This table gives calculated values of the change in volume per atom and distance to the site's neighbours for 10 point defects in crystals that contain germanium, obtained with PET-OMat-S+D3(BJ) in UPET 0.3.1.

| crystal | crystal structure | defect | change in volume (%) | mean distance to neighbours (Å) |
|---|---|---|---|---|
| GeC | P6_3mc | B-doped, −2% biaxial strain in the (0001) plane, cell of 32 atoms | −1.2 | 1.7451 |
| SiGe5N8 | Pm | Al-doped, cell of 28 atoms | 0.2 | 1.8424 |
| Si5GeN8 | I-4 | Al-doped, cell of 28 atoms | 1.6 | 1.8844 |
| SiGeSnN4 | Pm | 12.5% C | 2.6 | 1.9040 |
| Y2Ge2O7 | Fd-3m | Bi-doped, cell of 44 atoms | 3.5 | 2.1650 |
| CdCu2GeSe4 | I-42m | 25% As | −0.9 | 2.4261 |
| Ge | P6_3/mmc | 3.12% In | 1.5 | 2.5774 |
| GeSnS4 | P3m1 | 6.25% Cl | 0.8 | 2.6699 |
| Ga3TlGe4Te4 | Cm | Sn-doped, cell of 24 atoms | 1.8 | 2.7856 |
| Ba2Ge | Pnma | Al-doped, cell of 24 atoms | 0.8 | 3.6083 |

- Here the change in volume per atom and the distance to the site's neighbours do not vary together in any recognizable way.
- Of the crystals in the table, 3 contain silicon. Their mean distance to the site's neighbours is 1.8769 Å, against 2.5682 Å for the remaining crystals.
- Of the crystals listed, Al-doped Ba2Ge has the largest distance to the site's neighbours, 3.6083 Å, and B-doped GeC has the smallest, 1.7451 Å.